# A table of mean nearest-neighbour distance and surface energy for films with (100) faces

For 14 films with (100) faces, we calculate the mean nearest-neighbour distance and surface energy with PET-OMat-S, running the calculations in UPET 0.3.1, and collect the results in the table below.

```
crystal        crystal structure    film  mean nearest-neighbour distance (Å)  surface energy (J/m²)
Zr5HfN6(100)                C2/m   6.9 Å                                 2.25                   1.17
Ti2N(100)                 rutile  19.8 Å                                 2.07                   2.55
Hf2Cu(100)                I4/mmm   4.7 Å                                 2.77                   1.93
NiCu(100)                   C2/m  12.1 Å                                 2.46                   1.76
Mn2Cu3(100)                 C2/m   3.7 Å                                 2.52                   1.69
TiSi(100)                   Cmmm   3.7 Å                                 2.62                   1.53
VReSi4(100)                 C2/m  11.5 Å                                 2.53                   2.24
CrO2(100)               P4_2/mnm   6.7 Å                                 1.87                   1.23
CoNiB2(100)               Pmn2_1   4.5 Å                                 1.93                   2.70
NiPtSiGe(100)             Pmn2_1   7.1 Å                                 2.35                   1.33
Ru5Si3(100)                 Pbam  10.4 Å                                 2.41                   2.42
LaGa2Ni(100)                Cmmm   8.5 Å                                 2.57                   1.00
MgGeN2(100)               Pna2_1   5.5 Å                                 1.84                   1.47
VFeSi2(100)                 P2_1  13.7 Å                                 2.33                   2.19
```

The surface energies scatter without a clear trend when we order the crystals by mean nearest-neighbour distance.